## Results for films that contain tantalum: density of states near the Fermi level and work function

The table lists the calculated density of states near the Fermi level and work function of 9 films that contain tantalum. All values were obtained with PBE in SIESTA. The crystal structures were relaxed beforehand with PBEsol.

```json
[
  {"crystal": "TaCo2Mo(110)", "crystal structure": "Pmmm", "film": "4.3 Å", "DOS within 0.2 eV of the Fermi level (states/eV per atom)": 1.3, "work function (eV)": 4.41},
  {"crystal": "TiTaCo2Si2(100)", "crystal structure": "Pmn2_1", "film": "7.3 Å", "DOS within 0.2 eV of the Fermi level (states/eV per atom)": 1.1, "work function (eV)": 4.27},
  {"crystal": "TaNbRu2(110)", "crystal structure": "P4/mmm", "film": "6.4 Å", "DOS within 0.2 eV of the Fermi level (states/eV per atom)": 0.9, "work function (eV)": 4.19},
  {"crystal": "Ta9Ga4Cd2(100)", "crystal structure": "–", "film": "10 Å, Cd at the surface", "DOS within 0.2 eV of the Fermi level (states/eV per atom)": 0.8, "work function (eV)": 3.91},
  {"crystal": "Ta5Al4Ge6(0001)", "crystal structure": "–", "film": "11 Å, Al at the surface", "DOS within 0.2 eV of the Fermi level (states/eV per atom)": 0.6, "work function (eV)": 3.91},
  {"crystal": "TaN(11-20)", "crystal structure": "WC type", "film": "5.9 Å", "DOS within 0.2 eV of the Fermi level (states/eV per atom)": 0.6, "work function (eV)": 4.02},
  {"crystal": "Ta2C(10-10)", "crystal structure": "CdI2 type", "film": "16.1 Å", "DOS within 0.2 eV of the Fermi level (states/eV per atom)": 0.6, "work function (eV)": 3.14},
  {"crystal": "Ta2Nb3CN4(110)", "crystal structure": "I4/mmm", "film": "8.8 Å", "DOS within 0.2 eV of the Fermi level (states/eV per atom)": 0.5, "work function (eV)": 3.10},
  {"crystal": "Ta2NbC3(10-10)", "crystal structure": "P-3m1", "film": "8.2 Å", "DOS within 0.2 eV of the Fermi level (states/eV per atom)": 0.3, "work function (eV)": 3.94}
]
```

Where the work function is larger, the density of states near the Fermi level is mostly higher too. This trend is not followed by Ta2NbC3(10-10) and Ta2C(10-10). For Ta2NbC3(10-10), the work function is 3.94 eV and the density of states near the Fermi level is 0.3 states/eV per atom, while for Ta2C(10-10) they are 3.14 eV and 0.6 states/eV per atom. Thus the work function of Ta2NbC3(10-10) is larger, but its density of states near the Fermi level is lower.